For this entry we calculated the mean nearest-neighbour distance and density of 7 crystals of space group P4/mmm that contain copper, using r2SCAN as implemented in the unnamed code. No calculation is needed for the mean atomic mass: it follows from the chemical formula.

| crystal | mean nearest-neighbour distance (Å) | density (g/cm³) | mean atomic mass (u) |
|---|---|---|---|
| CoCuSn4 | 2.70 | 8.1 | 100 |
| CaCuSe2 | 2.59 | 4.7 | 65 |
| Ti3Co2Cu | 2.57 | 6.8 | 54 |
| Al3Cu2Ru | 2.56 | 6.5 | 52 |
| Al4Cu15 | 2.52 | 7.5 | 56 |
| CaCuS2 | 2.47 | 3.5 | 42 |
| CaCuO2 | 2.06 | 4.8 | 34 |

Of all the entries, CoCuSn4 has the largest mean nearest-neighbour distance, at 2.70 Å, and CaCuO2 has the smallest, at 2.06 Å. On the whole, the mean atomic mass goes up as the mean nearest-neighbour distance goes up. Expect some exceptions. Take Ti3Co2Cu (mean nearest-neighbour distance 2.57 Å, mean atomic mass 54 u) and Al4Cu15 (mean nearest-neighbour distance 2.52 Å, mean atomic mass 56 u). The first has the larger mean nearest-neighbour distance, but its mean atomic mass is lower, which goes against the trend.